**Calculated bulk modulus, density and elastic constant C13 for crystals that contain platinum**

This section reports calculated bulk modulus, density and elastic constant C13 for 11 crystals that contain platinum. All values come from PBEsol calculations carried out in the unnamed plane-wave code.

| crystal | structure | bulk modulus (GPa) | density (g/cm³) | C13 (GPa) |
|---|---|---|---|---|
| TaPt2 | I4/mmm | 276.6 | 19.853 | 190.1 |
| NbPt2Mo5 | P-4m2 | 275.5 | 12.901 | 160.4 |
| Ti3Co4Pt | R-3m | 219.2 | 9.605 | 143.5 |
| AlCuPt2 | P3m1 | 205.0 | 14.252 | 132.1 |
| Ti2Al2Cu2PdPt | P-4m2 | 170.3 | 8.529 | 161.9 |
| Al6Cu3PtRu2 | P4/mmm | 167.4 | 7.826 | 144.5 |
| MgTiPt2 | P4/mmm | 157.7 | 12.600 | 115.3 |
| ZrPtGe2 | P4/nmm | 143.5 | 10.564 | 94.3 |
| Zr3Al3Cu2Pt | P-62m | 142.9 | 7.511 | 111.6 |
| Sc4GaPt3 | R-3m | 131.7 | 9.847 | 91.2 |
| SrPtTeO6 | P312 | 104.1 | 6.605 | 61.8 |

There is a general tendency for the bulk modulus to be higher where the elastic constant C13 is higher, although the pattern is not strict. One departure from the trend involves Ti2Al2Cu2PdPt and Ti3Co4Pt. The elastic constant C13 is 161.9 GPa for Ti2Al2Cu2PdPt and 143.5 GPa for Ti3Co4Pt, whereas the bulk modulus is 170.3 GPa and 219.2 GPa respectively, so the bulk modulus of Ti2Al2Cu2PdPt is lower despite its higher elastic constant C13. The comparison of Al6Cu3PtRu2 with AlCuPt2 gives a further counter-example. The elastic constant C13 of Al6Cu3PtRu2 is higher (144.5 GPa versus 132.1 GPa), yet its bulk modulus is lower, at 167.4 GPa as opposed to 205.0 GPa. NbPt2Mo5 and Ti2Al2Cu2PdPt have almost the same elastic constant C13 (160.4 GPa and 161.9 GPa) but a clearly different bulk modulus (275.5 GPa and 170.3 GPa). In terms of bulk modulus, TaPt2 (276.6 GPa) and SrPtTeO6 (104.1 GPa) mark the two ends of the range. It should be borne in mind that some of these crystals exist only on paper, as calculations such as these cannot establish whether each can be made.